**Computed values of minimum direct gap, static permittivity and electronic permittivity for crystals that contain tantalum**

The table below lists the minimum direct gap, static permittivity and electronic permittivity of 11 crystals that contain tantalum, calculated with PBEsol in VASP.

| crystal | structure | minimum direct gap (eV) | static relative permittivity | electronic relative permittivity |
|---|---|---|---|---|
| NaTaO3 | Cmcm | 2.4 | 174.44 | 5.339 |
| Ta2ZnO6 | P4_2/mnm | 2.8 | 36.97 | 5.694 |
| Lu2TaNbO8 | P2 | 3.7 | 17.71 | 4.988 |
| Sr2TaInO6 | I4/m | 4.2 | 27.28 | 4.501 |
| TaSbO4 | Pmn2_1 | 2.1 | 76.00 | 6.100 |
| KLiTa2O6 | C2 | 4.3 | 12.56 | 3.751 |
| Sr2ScTaO6 | R-3 | 3.6 | 46.26 | 4.750 |
| TaCu3S4 | P-43m | 2.3 | 6.65 | 6.395 |
| Li3TaS4 | P-43m | 3.5 | 3.94 | 3.052 |
| LiTaO3 | Cmcm | 3.7 | 8.43 | 3.263 |
| Sr2TaAlO6 | I4/m | 3.6 | 24.82 | 4.404 |

Crystals with a higher electronic permittivity tend to have a smaller minimum direct gap. Sr2TaInO6 and Li3TaS4 run against this tendency. Sr2TaInO6 has the higher electronic permittivity of the two (4.501 against 3.052), yet its minimum direct gap is larger (4.2 eV against 3.5 eV). The comparison of Lu2TaNbO8 with Sr2TaAlO6 gives one more exception. Lu2TaNbO8 has the higher electronic permittivity (4.988, against 4.404 for Sr2TaAlO6), while its minimum direct gap of 3.7 eV is nonetheless larger than the 3.6 eV found for Sr2TaAlO6. For the 3 entries that contain lithium, the minimum direct gap averages 3.8 eV. The remaining entries average 3.1 eV. KLiTa2O6 shows the largest minimum direct gap, 4.3 eV, whereas TaSbO4 shows the smallest, 2.1 eV.